The table below lists the mean nearest-neighbour distance and surface energy of 12 films that contain tin. All values were calculated with MACE-MPA-0+D3(BJ) in MACE.

```
crystal,crystal structure,film,mean nearest-neighbour distance (Å),surface energy (J/m²)
SiGe2Sn3C6(010),Cm,10.2 Å,1.9701,1.5
SnSO(001),P2_13,5.7 Å,2.1711,0.7
ZnSn2O5(001),Cmcm,15.4 Å,2.0078,1.7
MgSnO2(100),P4/nmm,6.2 Å,2.0281,1.0
HfSnO4(010),Cmmm,10.2 Å,2.0282,1.4
GeSnO4(010),Cmmm,10.0 Å,1.9499,1.4
ZrPdSn(110),half-Heusler,6.7 Å,2.7092,1.9
ZrSnS4(110),Imma,10.2 Å,2.4958,0.6
ScAuSn(110),half-Heusler,9.2 Å,2.7667,1.5
Si3Ge6SnPb2(10-10),P31m,12.4 Å,2.4922,0.7
SnO2(100),P4_2/mnm,9.5 Å,2.0518,1.5
La2CdSnO6(001),P2_1/c,12.0 Å,2.1484,1.1
```

The mean nearest-neighbour distance ranges from 1.9499 Å for GeSnO4(010) to 2.7667 Å for ScAuSn(110). Knowing the surface energy of a crystal in this set tells one little about its mean nearest-neighbour distance.